The table lists the mean nearest-neighbour distance and density of 14 crystals of two elements, as calculated with SevenNet-l3i5 in SevenNet. The mean atomic mass in the table is not a result of the calculations but follows from the formula.

```
crystal,mean atomic mass (u),mean nearest-neighbour distance (Å),density (g/cm³)
K3Ba (Fm-3m),64,4.545,1.463
K3Bi (Fm-3m),82,3.780,3.259
ScCd3 (P6_3/mmc),96,3.070,7.275
TiCu (WC type),56,2.757,6.204
CuW (R-3m),124,2.720,14.155
TaGa3 (I4/mmm),98,2.706,10.062
RuTe2 (Pa-3),119,2.676,8.752
CuI (wurtzite),95,2.618,5.673
TaMn2 (P6_3/mmc),97,2.506,12.232
ZnS (zinc blende),49,2.360,3.998
SbO2 (fluorite),51,2.291,6.900
Sb2O5 (I4/mmm),46,1.921,4.045
RbO3 (I4/mcm),33,1.790,2.772
SiO2 (Fd-3m),20,1.615,1.923
```

The lowest density was calculated for K3Ba and the highest for CuW, with values of 1.463 g/cm³ and 14.155 g/cm³ respectively. Where the density is higher, the mean atomic mass is mostly higher too. An exception is found in Sb2O5 and K3Ba: the density of Sb2O5 is higher (4.045 g/cm³ against 1.463 g/cm³), yet its mean atomic mass is lower (46 u against 64 u). That K3Ba is less dense than Sb2O5 despite its heavier atoms follows from the space they occupy. The volume per atom is 72.3 Å³ in K3Ba and 19.0 Å³ in Sb2O5, and since density is mean atomic mass over volume per atom, the larger volume of K3Ba decides the comparison. For the 4 entries that contain oxygen, the mean density comes to 3.910 g/cm³. The other entries give a mean of 7.307 g/cm³.